Computed values: mean nearest-neighbour distance and density of crystals that contain indium

Below you will find 7 crystals that contain indium. Their mean nearest-neighbour distance and density were calculated with HSE12s, and the unnamed code was the program used. Only the mean atomic mass is not calculated here. It is simply derived from the formula of each crystal.

\begin{tabular}{lrrr}
\hline
crystal & mean nearest-neighbour distance (Å) & mean atomic mass (u) & density (g/cm³) \\
\hline
In4CN2O (I-42m) & 2.156 & 64.4 & 6.809 \\
In2SeS (P4/mmm) & 2.867 & 85.2 & 5.984 \\
In2SeS (P4/nmm) & 2.778 & 85.2 & 5.980 \\
In2Co (Fddd) & 2.628 & 96.2 & 8.979 \\
In4CoPd (P4/mmm) & 2.681 & 104.1 & 8.435 \\
In4CuPd (P4/mmm) & 2.756 & 104.9 & 8.073 \\
Ta3In (P4/mmm) & 2.867 & 164.4 & 14.606 \\
\hline
\end{tabular}

The highest density belongs to Ta3In, at 14.606 g/cm³. At the other end sits In2SeS (P4/nmm), whose density of 5.980 g/cm³ is the lowest in the table. One trend stands out: when the mean atomic mass is higher, the density is in most cases higher too. Not every pair follows it. Compare In4CuPd and In2Co: the mean atomic mass of In4CuPd is 104.9 u, that of In2Co is 96.2 u, but for the density we find 8.073 g/cm³ for In4CuPd and 8.979 g/cm³ for In2Co, so the density of In4CuPd is lower. Although the atoms of In4CuPd are heavier than those of In2Co, they take up more room (21.6 Å³ against 17.8 Å³ per atom). Density is mean atomic mass over volume per atom, and here the larger volume outweighs the larger mass, so In4CuPd is less dense.